**A table of mean nearest-neighbour distance and density for crystals of space group P4/mmm**

Below you will find 14 crystals of space group P4/mmm. Their mean nearest-neighbour distance and density were calculated with AM05, and SIESTA was the program used. The mean atomic mass in the table is not a calculated result. It follows directly from the chemical formula.

| crystal | mean nearest-neighbour distance (Å) | mean atomic mass (u) | density (g/cm³) |
|---|---|---|---|
| W3Mo | 2.73 | 161.87 | 17.2 |
| PtRu | 2.70 | 148.07 | 17.4 |
| Pb2TeS | 3.12 | 143.51 | 7.8 |
| WMo | 2.64 | 139.90 | 14.6 |
| CsPbIBr2 | 3.26 | 125.36 | 4.6 |
| YHfRu2 | 2.81 | 117.38 | 11.0 |
| La6InHgC2 | 2.79 | 117.29 | 7.1 |
| AgMo | 2.64 | 101.91 | 10.7 |
| TiPd | 2.75 | 77.14 | 8.6 |
| Ba2NbFeO6 | 2.14 | 51.94 | 6.5 |
| Ba2TiNbO6 | 2.17 | 51.14 | 6.4 |
| SrCaSn2O6 | 2.20 | 46.11 | 5.7 |
| BaSr2Ti3O9 | 2.11 | 40.01 | 5.5 |
| SrMnNO2 | 2.03 | 37.71 | 5.7 |

One trend stands out: when the mean nearest-neighbour distance is larger, the mean atomic mass is in most cases higher too. Looking closely, CsPbIBr2 and W3Mo do not fit the pattern. The mean nearest-neighbour distance is 3.26 Å for CsPbIBr2 and 2.73 Å for W3Mo, while the mean atomic mass is 125.36 u for CsPbIBr2 and 161.87 u for W3Mo, so the mean atomic mass of CsPbIBr2 is lower. For a further exception, take YHfRu2 and PtRu. You would expect YHfRu2, with the larger mean nearest-neighbour distance of 2.81 Å against 2.70 Å, to follow the trend. Its mean atomic mass, however, is lower: 117.38 u for YHfRu2 compared with 148.07 u for PtRu.

These results do not tell us which of the crystals can be made. Some of them have only ever existed on paper.